Films that contain niobium and their mean nearest-neighbour distance and work function

Calculations with r2SCAN in the unnamed code gave the mean nearest-neighbour distance and work function of 11 films that contain niobium. The table shows the results.

```
crystal,crystal structure,film,mean nearest-neighbour distance (Å),work function (eV)
Nb4CN(010),P2_1/m,9.3 Å,2.114,3.43
ScNbB2(100),Pmn2_1,7.9 Å,2.060,3.49
Ta4NbC4(001),I4/m,6.7 Å,2.135,3.51
NbC(10-10),NiAs type,16.2 Å,2.208,3.53
TiNbCN(010),C2/m,4.6 Å,2.102,3.74
NbN(11-20),WC type,4.4 Å,2.113,3.83
Nb8In(100),I4/mmm,19.7 Å,2.793,3.86
Ti2TaNbSi4(010),–,"10 Å, Nb at the surface",2.461,4.06
TaNb2N3(10-10),–,"7 Å, N at the surface",2.141,4.29
TaNbRu2(110),P4/mmm,8.7 Å,2.637,4.69
TaNbAsP(100),Imm2,5.1 Å,2.484,4.71
```

The mean nearest-neighbour distance and the work function tend to rise together. A larger mean nearest-neighbour distance usually goes with a larger work function. Nb4CN(010) and TiNbCN(010) break the pattern. The mean nearest-neighbour distance is 2.114 Å for Nb4CN(010) and 2.102 Å for TiNbCN(010). The work function is 3.43 eV for Nb4CN(010) and 3.74 eV for TiNbCN(010), so that of Nb4CN(010) is smaller. The mean nearest-neighbour distance is largest for Nb8In(100), at 2.793 Å. It is smallest for ScNbB2(100), at 2.060 Å. Ta4NbC4(001) and TaNb2N3(10-10) match closely in mean nearest-neighbour distance (2.135 Å, 2.141 Å). Yet the work function of Ta4NbC4(001) is 3.51 eV, while that of TaNb2N3(10-10) is 4.29 eV.